Calculated volume per atom and density of crystals of space group Pnma

The volume per atom and density of 15 crystals of space group Pnma were calculated with PBE+D3(BJ) in VASP 6.6.1, and the results are collected in the following table.

```
crystal  volume per atom (Å³)  density (g/cm³)
Ni2Si                    10.6              7.6
NiSi                     11.8              6.1
RhSi                     13.5              8.1
TiSi                     14.3              4.4
PtGe                     16.3             13.6
YAlRh                    18.6              6.5
GeS                      21.4              4.1
Sb2S3                    23.4              4.8
GeSe                     23.6              5.3
SnS                      23.7              5.3
BaZrS3                   24.6              4.4
SnSe                     26.2              6.3
Sb2Se3                   26.4              6.0
BiSI                     29.8              6.8
Bi                       32.8             10.6
```

Of all the crystals in the table, PtGe has the highest density, 13.6 g/cm³, and GeS the lowest, 4.1 g/cm³. Sorting the crystals by volume per atom leaves the density scattered, so within this table the two are not clearly related.

The density of a crystal follows from two numbers, the mean atomic mass and the volume per atom, as their ratio. Taking the mass in u and the volume in Å³, we convert the ratio to g/cm³ by multiplying by 1.6605. The 5 crystals that contain sulfur have a mean density of 5.1 g/cm³, while the others average 7.5 g/cm³.